### Computed estimated Vickers hardness, Debye temperature and longitudinal speed of sound for crystals that contain aluminium

The table lists the calculated estimated Vickers hardness, Debye temperature and longitudinal speed of sound of 9 crystals that contain aluminium, obtained at the PET-OMAD-S level with UPET.

```
crystal         structure  estimated Vickers hardness (GPa)  elastic Debye temperature (K)  longitudinal speed of sound (km/s)
Al2In2As3P           Pmm2                              4.47                         291.67                               4.762
Al4GaInAs4P2         Pmm2                              5.34                         348.98                               5.396
Al2GaSbAs2          I-4m2                              4.88                         307.49                               4.817
Al6Ga4In2As3P9         P1                              5.75                         379.43                               5.774
AlGa2In2SbAs4          Cm                              4.33                         262.48                               4.253
Al6As2PN3            P31m                              5.65                         443.18                               6.769
GaAlN2             Pmn2_1                             16.12                         708.08                               8.365
Al7InSb2As2P4          Cm                              5.00                         350.60                               5.529
Al4SbAs2P            Pmm2                              5.21                         357.44                               5.558
```

The estimated Vickers hardness ranged from 4.33 GPa for AlGa2In2SbAs4 to 16.12 GPa for GaAlN2. The longitudinal speed of sound and the estimated Vickers hardness tended to go up together in this table. One exception was Al6As2PN3 compared with Al6Ga4In2As3P9. Its longitudinal speed of sound was higher, at 6.769 km/s versus 5.774 km/s, but its estimated Vickers hardness, at 5.65 GPa, was lower than the 5.75 GPa of Al6Ga4In2As3P9. The 6 crystals that contain phosphorus had a mean estimated Vickers hardness of 5.24 GPa, the rest one of 8.44 GPa.